Below you'll find refractive index and phonon-limited hole mobility at 300 K of 8 crystals that contain gallium, as calculated with PBEsol in Quantum ESPRESSO 7.5. Mobilities combine HSE06 bands (VASP) with GGA electron–phonon couplings (Quantum ESPRESSO).

| crystal | structure | long-wavelength refractive index | hole mobility at 300 K (cm²/(V s)) |
|---|---|---|---|
| GaP | zinc blende | 3.3 | 239 |
| GaAlP2 | P-4m2 | 3.1 | 134 |
| ScAlGaN3 | P3m1 | 2.8 | 100 |
| GaN | zinc blende | 2.5 | 87 |
| AlGa2N3 | P3m1 | 2.3 | 59 |
| Ga3AlN4 | P-43m | 2.4 | 52 |
| YGaN2 | P-4m2 | 2.7 | 39 |
| GaAl3N4 | P-4m2 | 2.2 | 32 |

For GaAl3N4 the refractive index is 2.2, the lowest in the set, whereas GaP reaches 3.3, the highest. By and large, the phonon-limited hole mobility at 300 K is higher for crystals whose refractive index is higher. Compare YGaN2 with AlGa2N3: YGaN2 has the higher refractive index, 2.7 against 2.3, while its phonon-limited hole mobility at 300 K of 39 cm²/(V s) is lower than the 59 cm²/(V s) of AlGa2N3.